For this table we took 6 crystals that contain chlorine and ran rSCAN calculations in GPAW 26.7.0 to get their band gap and effective electron mass. We did not relax the structures in these runs. That had been done beforehand with r2SCAN. The mean atomic mass was simply worked out from each formula and was not part of the calculated results.

```
crystal          structure  band gap (eV)  mean atomic mass (u)  electron mass (mₑ)
CsPbI2Cl            P4/mmm          1.704                   126                 0.2
CsPbICl2            P4/mmm          1.809                   108                 0.2
Tl2CdCl4            I4/mmm          3.331                    95                 0.4
CsPbCl3   cubic perovskite          2.375                    89                 0.3
Ag3SCl                  R3          0.956                    78                 0.2
K2CdCl4             I4/mmm          3.894                    47                 0.5
```

We saw band gap follow effective electron mass in the main, so that a larger effective electron mass usually went with a larger band gap. We grouped together the 3 crystals that contain lead. Their effective electron mass averaged 0.2 mₑ, while the other crystals averaged 0.4 mₑ.